For 14 crystals of space group R-3m that contain oxygen, we calculated band gaps with PBEsol as implemented in FLEUR MaX-R8.1, and the results are collected below. The geometries come from an earlier relaxation with r2SCAN. Unlike the other columns, the mean atomic mass needs no calculation, since the formula fixes it. As a rule, PBEsol underestimates band gaps compared with measurement.

| crystal | mean atomic mass (u) | band gap (eV) |
|---|---|---|
| Li2Mn3GaO8 | 26.9 | 0.00 |
| LiMoO2 | 33.7 | 0.00 |
| ZnPdO2 | 50.9 | 0.00 |
| Li3Fe3PdO8 | 28.2 | 0.00 |
| CoAgO2 | 49.7 | 0.00 |
| NiAuO2 | 71.9 | 0.00 |
| CoCuO2 | 38.6 | 0.40 |
| CrAuO2 | 70.2 | 0.56 |
| Cs2Sn2O3 | 78.7 | 0.94 |
| HfTiO4 | 48.4 | 1.47 |
| ScAgO2 | 46.2 | 2.09 |
| YAgO2 | 57.2 | 2.43 |
| LaAgO2 | 69.7 | 2.87 |
| LiAlO2 | 16.5 | 6.45 |

Here the band gap increases step by step as one element moves down its group: ScAgO2 2.09 eV, YAgO2 2.43 eV, LaAgO2 2.87 eV. For these crystals, the band gap does not follow the mean atomic mass in any consistent way.